# Crystals with the wurtzite structure: lattice parameter a and band gap

For 11 crystals with the wurtzite structure, the lattice parameter a and band gap were calculated with r2SCAN+D3(BJ), using VASP, and the results are collected in the following table. The mean atomic mass given in the table is not a result of the calculations but follows directly from the formula.

```
crystal  mean atomic mass (u)   a (Å)  band gap (eV)
AlSb                     74.4  4.3378           1.41
YCl                      62.2  3.5800           0.00
BN                       12.4  2.5406           5.71
SiC                      20.0  3.0646           2.64
CuSe                     71.3  3.7260           0.00
AlN                      20.5  3.0958           5.02
HgBr                    140.2  3.9059           0.00
ZnTe                     96.5  4.2870           1.93
GaN                      41.9  3.1816           2.37
HgS                     116.3  4.1779           0.00
HgF                     109.8  3.1083           0.00
```

AlSb stands at the upper end of the range, with a lattice parameter a of 4.3378 Å, and BN at the lower end, with 2.5406 Å. As a rule, though with some exceptions, the crystals with a higher mean atomic mass are also those with a larger lattice parameter a.

HgBr departs from this trend. Its mean atomic mass is higher than that of AlSb (140.2 u against 74.4 u), yet its lattice parameter a is smaller (3.9059 Å against 4.3378 Å). The 3 crystals that contain nitrogen have a mean lattice parameter a of 2.9393 Å, compared with 3.7734 Å for the remainder.